The table below collects the calculated minimum direct gap and ionisation energy of 11 films that contain arsenic, obtained with HSE06 in VASP 6.6.1. Structural relaxation preceded these calculations and was done with PBE.

| crystal | crystal structure | film | minimum direct gap (eV) | ionisation energy (eV) |
|---|---|---|---|---|
| BaCd2As2(10-11) | P-3m1 | 3.5 Å | 1.55 | 4.247 |
| LiCdAs(110) | half-Heusler | 6.7 Å | 1.19 | 4.707 |
| GaIn2Sb2As(010) | Imm2 | 6.7 Å | 0.85 | 4.965 |
| Ga2InSbAs2(11-20) | P3m1 | 10.7 Å | 1.31 | 5.192 |
| AlGaInAs3(100) | Imm2 | 8.3 Å | 1.76 | 5.416 |
| InAs(10-10) | wurtzite | 3.8 Å | 2.01 | 5.471 |
| BAs(110) | zinc blende | 15.3 Å | 2.23 | 5.510 |
| AlGa2As3(11-20) | P3m1 | 10.2 Å | 1.85 | 5.511 |
| Al5As4P(11-20) | R3m | 8.0 Å | 2.17 | 5.896 |
| Al5AsP4(100) | I-4 | 4.4 Å | 1.60 | 5.906 |
| Al2AsP(11-20) | P3m1 | 5.9 Å | 2.13 | 6.030 |

Where the ionisation energy is higher, the minimum direct gap is usually larger too. An exception appears with Al5AsP4(100) and InAs(10-10). Although Al5AsP4(100) has the higher ionisation energy (5.906 eV against 5.471 eV), its minimum direct gap of 1.60 eV is smaller than the 2.01 eV of InAs(10-10).